The following table contains the volume per atom and density of 11 crystals of space group P3m1. These values were obtained by calculation with rev-vdW-DF2, run in CP2K. Unlike the other columns, the mean atomic mass was taken from the formula rather than calculated.

| crystal | volume per atom (Å³) | density (g/cm³) | mean atomic mass (u) |
|---|---|---|---|
| ReWTe2S2 | 21.4 | 8.9 | 114.89 |
| W3MoSe6S2 | 20.1 | 8.1 | 98.78 |
| HfTaSnTe6 | 30.9 | 7.4 | 138.19 |
| Hf3TeSe3S2 | 24.6 | 7.2 | 107.12 |
| Zr4Ge3Pb4C5 | 21.9 | 7.0 | 91.98 |
| NbMoTe2Se2 | 24.1 | 6.9 | 100.33 |
| Ta2WMoS8 | 18.6 | 6.7 | 74.85 |
| Cd2SO | 21.1 | 5.4 | 68.22 |
| Si5Ge3PbC3 | 16.3 | 5.1 | 50.13 |
| Zr3Si3Ge2C4 | 16.0 | 4.8 | 45.94 |
| SiGe5 | 23.5 | 4.6 | 65.21 |

Crystals with a higher mean atomic mass tended to have a larger volume per atom as well. One exception was W3MoSe6S2, whose mean atomic mass of 98.78 u was higher than the 65.21 u of SiGe5, while its volume per atom, 20.1 Å³, was smaller than that of SiGe5, 23.5 Å³. In the comparison of ReWTe2S2 with NbMoTe2Se2, the tendency did not hold either. ReWTe2S2 reached the higher mean atomic mass of the two (114.89 u versus 100.33 u), yet its volume per atom (21.4 Å³) was smaller than that of NbMoTe2Se2 (24.1 Å³). Splitting the table gave a mean volume per atom of 25.2 Å³ for the 4 crystals that contain tellurium and of 19.6 Å³ for the others.